**Volume per atom, Debye temperature and bulk modulus of crystals of space group Imm2**

Here we compare 12 crystals of space group Imm2 by their volume per atom, Debye temperature and bulk modulus. All values come from calculations with MACE-MPA-0 in MACE.

| crystal | volume per atom (Å³) | elastic Debye temperature (K) | bulk modulus (GPa) |
|---|---|---|---|
| TiV2W3N6 | 9.48 | 583 | 358 |
| ZrTiNbN3 | 10.99 | 544 | 267 |
| Hf2Ti2TaN5 | 10.75 | 484 | 267 |
| Fe2CoNi2 | 11.35 | 444 | 174 |
| NiCuRu | 12.34 | 400 | 205 |
| PdPtW | 15.32 | 367 | 296 |
| CoNiRuSi6 | 13.87 | 347 | 170 |
| CoNi2SiGe5 | 15.33 | 329 | 126 |
| GaIn2AsN2 | 17.99 | 296 | 91 |
| Hf2GeC | 15.04 | 287 | 89 |
| MnCrSe2 | 19.42 | 258 | 57 |
| In3SbN2 | 20.61 | 229 | 79 |

Of all entries, In3SbN2 has the largest volume per atom, at 20.61 Å³, and TiV2W3N6 the smallest volume per atom, at 9.48 Å³. The Debye temperature and the volume per atom tend to move in opposite directions: a higher Debye temperature usually comes with a smaller volume per atom. The tendency does not hold for CoNi2SiGe5 and Hf2GeC. Although CoNi2SiGe5 has a higher Debye temperature (329 K against 287 K), its volume per atom is larger than that of Hf2GeC (15.33 Å³ against 15.04 Å³).